Films with (11-20) faces: calculated work function, mean nearest-neighbour distance, band gap and density of states near the Fermi level

Calculations with r2SCAN in VASP have given us the work function, mean nearest-neighbour distance, band gap and density of states near the Fermi level of 9 films with (11-20) faces, which are set out in the table below.

| crystal | crystal structure | film | work function (eV) | mean nearest-neighbour distance (Å) | band gap (eV) | DOS within 0.2 eV of the Fermi level (states/eV per atom) |
|---|---|---|---|---|---|---|
| NbSiC2(11-20) | R3m | 9.6 Å | 3.930 | 1.907 | 0.000 | 0.28 |
| Ti4CN3(11-20) | R-3m | 6.0 Å | 3.454 | 2.007 | 0.000 | 0.53 |
| ZrB2(11-20) | P6/mmm | 4.7 Å | 3.974 | 2.010 | 0.000 | 0.35 |
| Y2C(11-20) | R-3m | 5.3 Å | 2.978 | 2.312 | 0.000 | 0.93 |
| LaHg2(11-20) | P6/mmm | 5.0 Å | 3.648 | 3.163 | 0.000 | 1.25 |
| PtRu(11-20) | WC type | 6.8 Å | 5.018 | 2.585 | 0.000 | 1.43 |
| ZrNbC2(11-20) | R-3m | 6.4 Å | 3.432 | 2.109 | 0.000 | 0.39 |
| MoB2(11-20) | P6/mmm | 7.6 Å | 5.255 | 1.941 | 0.000 | 0.62 |
| NiRu(11-20) | R-3m | 9.1 Å | 4.513 | 2.485 | 0.000 | 1.64 |

The largest mean nearest-neighbour distance in the table belongs to LaHg2(11-20) (3.163 Å), and the smallest to NbSiC2(11-20) (1.907 Å). The table suggests that a larger mean nearest-neighbour distance goes, more often than not, with a higher density of states near the Fermi level. The comparison between ZrB2(11-20) and MoB2(11-20) runs the other way. Although the mean nearest-neighbour distance of ZrB2(11-20) is larger, at 2.010 Å against 1.941 Å, its density of states near the Fermi level is lower, at 0.35 states/eV per atom against 0.62 states/eV per atom.